Data set on crystals of space group Amm2 that contain selenium, with band gap, formation energy and volume per atom

This entry records band gap, formation energy and volume per atom of 9 crystals of space group Amm2 that contain selenium. The values were calculated with PBE, using GPAW 26.7.0.

| crystal | band gap (eV) | formation energy (eV/atom) | volume per atom (Å³) |
|---|---|---|---|
| La4Se3S2O2 | 1.0 | -2.143 | 25.9 |
| Cd2TeSe | 0.0 | -0.374 | 28.3 |
| Na4SeS | 1.4 | -0.977 | 22.2 |
| Hf3P2Se2S | 0.0 | -0.977 | 20.4 |
| CaTiSeO2 | 1.7 | -2.310 | 16.7 |
| NaLiHf4Cu2Se10 | 0.5 | -1.148 | 24.2 |
| InCuSe2 | 0.0 | -0.389 | 25.5 |
| GaInTeSe | 0.0 | -0.391 | 29.0 |
| Mg2Cd2Te3Se | 1.2 | -0.722 | 33.3 |

The formation energy ranged from -2.310 eV/atom for CaTiSeO2 to -0.374 eV/atom for Cd2TeSe. On the whole, a larger band gap went with a lower formation energy in this table. Na4SeS and La4Se3S2O2 did not fit the tendency. Na4SeS had the larger band gap, 1.4 eV against 1.0 eV, and still the higher formation energy, -0.977 eV/atom against -2.143 eV/atom. Likewise, Mg2Cd2Te3Se had a larger band gap than NaLiHf4Cu2Se10 (1.2 eV against 0.5 eV), while the formation energy of Mg2Cd2Te3Se (-0.722 eV/atom) was higher than that of NaLiHf4Cu2Se10 (-1.148 eV/atom). Of the crystals listed, 3 contain tellurium. Their mean formation energy was -0.496 eV/atom, that of the others -1.324 eV/atom.